Exercise: electron affinity and band gap for a set of films that contain germanium

Using Quantum ESPRESSO 7.5 with PBEsol, the electron affinity and band gap were calculated for each of 17 films that contain germanium, and the table records the results. We took the crystal structures as previously relaxed with PBE.

| crystal | crystal structure | film | electron affinity (eV) | band gap (eV) |
|---|---|---|---|---|
| ZrGeSeO3(001) | – | 11 Å, Se at the surface | 4.621 | 0.253 |
| Si2Ge3O10(001) | – | 7 Å, Si at the surface | 7.022 | 0.562 |
| GeTe(11-20) | R3m | 6.3 Å | 4.426 | 0.581 |
| Sr3Cd3Ge3Te8Se4(100) | – | 13 Å, Se at the surface | 4.734 | 0.689 |
| SiGe(100) | C2/m | 11.9 Å, H-capped | 3.572 | 0.834 |
| Ge2TeS(010) | Cm | 12.1 Å | 4.136 | 0.886 |
| ZnGeN2(100) | Pna2_1 | 13.8 Å | 4.546 | 0.993 |
| Ge3Sn(100) | Pmn2_1 | 8.4 Å, H-capped | 3.565 | 1.144 |
| GeSe2(100) | Fdd2 | 12.7 Å | 4.311 | 1.146 |
| TiGeO4(100) | Cmmm | 16.2 Å | 6.362 | 1.154 |
| Hf2Ge3O10(001) | – | 7 Å, Hf at the surface | 2.413 | 1.438 |
| Ti2Ge3O10(001) | – | 7 Å, Ti at the surface | 3.926 | 1.546 |
| GeO2(001) | – | 9 Å, O at the surface | 6.216 | 1.881 |
| GeSiC2(110) | I-42d | 11.1 Å, H-capped | 2.840 | 1.940 |
| SiGeO4(010) | P2_12_12 | 7.0 Å | 4.500 | 2.698 |
| Si3GeO8(100) | Cmmm | 9.1 Å | 4.904 | 2.868 |
| HfGeO4(001) | I4_1/a | 7.9 Å | 4.083 | 3.469 |

The electron affinity was largest for Si2Ge3O10(001) and smallest for Hf2Ge3O10(001), with values of 7.022 eV and 2.413 eV. In this table, the band gap and the electron affinity showed no clear relation to each other. With a band gap of 1.146 eV, GeSe2(100) was close to TiGeO4(100) at 1.154 eV. Their electron affinities, however, were clearly apart, at 4.311 eV and 6.362 eV.